## Computed change in volume per atom and distance to the site's neighbours of point defects in crystals that contain zirconium

The following table gives the change in volume per atom and distance to the site's neighbours for 14 point defects in crystals that contain zirconium. These values come from PET-OMat-S calculations carried out in UPET.

```
crystal      crystal structure                                                               defect  change in volume (%)  mean distance to neighbours (Å)
Zr5Ga2C3                  R-3m                                           Ge-doped, cell of 30 atoms                  -0.4                           3.1517
BaZrO3        cubic perovskite                                                             16.7% As                  13.7                           2.6734
ZrFe2                 I4_1/amd  Ti-doped, −1.5% biaxial strain in the (001) plane, cell of 24 atoms                  -0.5                           2.8763
ZrGa6W                    C2/m                                                             8.33% Ge                   0.6                           2.8578
ZrTaB2                    R-3m                                                               25% Cl                  13.2                           2.9520
Sr2Zr2GaIr4               C2/m                                                             16.7% Hf                  -0.2                           2.8030
ZrHfO4                   P-4m2                                                                25% F                  18.2                           2.1847
ZrTiN                     Cmmm                                                              12.5% O                  -0.1                           2.2212
ZrTiN2                    R-3m                                                              12.5% W                  -1.2                           2.2338
Zr2Au                   I4/mmm                                           Cd-doped, cell of 27 atoms                   0.7                           3.1043
Zr4HfN5                 I4/mmm                                                             12.5% Ti                  -1.7                           2.2630
ZrGeTe                  P4/nmm                                                             12.5% Hf                  -0.2                           2.9578
ZrHfC                   Pmn2_1                                           Ti-doped, cell of 24 atoms                  -1.1                           2.1929
Zr3C2                      R3m                                                               25% Si                   7.1                           2.8197
```

The largest distance to the site's neighbours in the set belongs to Ge-doped Zr5Ga2C3, at 3.1517 Å, while ZrHfO4 with 25% F has the smallest distance to the site's neighbours, at 2.1847 Å. No systematic trend connects the change in volume per atom with the distance to the site's neighbours in the table. Separating the 3 crystals that contain hafnium from the rest gives a mean distance to the site's neighbours of 2.2135 Å for this group and 2.7865 Å for the remainder.